**Films with (010) faces that contain sulfur, calculated surface energy and band gap**

Calculated values of surface energy and band gap are given below for 14 films with (010) faces that contain sulfur. All calculations used PBEsol and were run in Quantum ESPRESSO 7.5.

```
crystal          crystal structure    film  surface energy (J/m²)  band gap (eV)
Zn4SeS3(010)                    Cm   5.8 Å                  0.469          2.642
Pt2Se3S(010)                    Cm   5.6 Å                  1.037          0.000
TiNbS4(010)                   Cmmm   8.4 Å                  0.374          0.000
Cd2SeS(010)                 Pmc2_1  21.9 Å                  0.325          0.891
Pt2TeS(010)                 P2_1/m   3.8 Å                  0.733          0.000
Nb2GeS(010)                   Imm2   5.2 Å                  2.222          0.000
Hg3SeS2(010)                    Cm   6.3 Å                  0.242          0.787
AlGaS3(010)                     Cm   5.4 Å                  0.329          1.708
AlGa2InS6(010)                  Cm   5.5 Å                  0.350          1.609
Cs2HfS3(010)                P2_1/m   7.7 Å                  0.185          2.544
ZrTiS4(010)                 P2_1/m   3.7 Å                  0.372          1.366
Pb5Te2Se2S(010)                R3m   6.6 Å                  0.487          0.504
BaSnS2(010)                 P2_1/c   6.0 Å                  0.229          1.947
Ti2SO(010)                    Imm2   9.2 Å                  1.848          0.000
```

The data suggest that the band gap is generally smaller for crystals with a higher surface energy. Compare Zn4SeS3(010) with Hg3SeS2(010): surface energy 0.469 J/m² against 0.242 J/m², band gap 2.642 eV against 0.787 eV. Here the higher surface energy comes with a larger band gap, contrary to the tendency. For surface energy, the extremes are Nb2GeS(010) at 2.222 J/m² and Cs2HfS3(010) at 0.185 J/m², the former being the highest and the latter the lowest in the table. TiNbS4(010) and ZrTiS4(010) are almost level on surface energy, at 0.374 J/m² and 0.372 J/m², yet the band gap is 0.000 eV for the one and 1.366 eV for the other.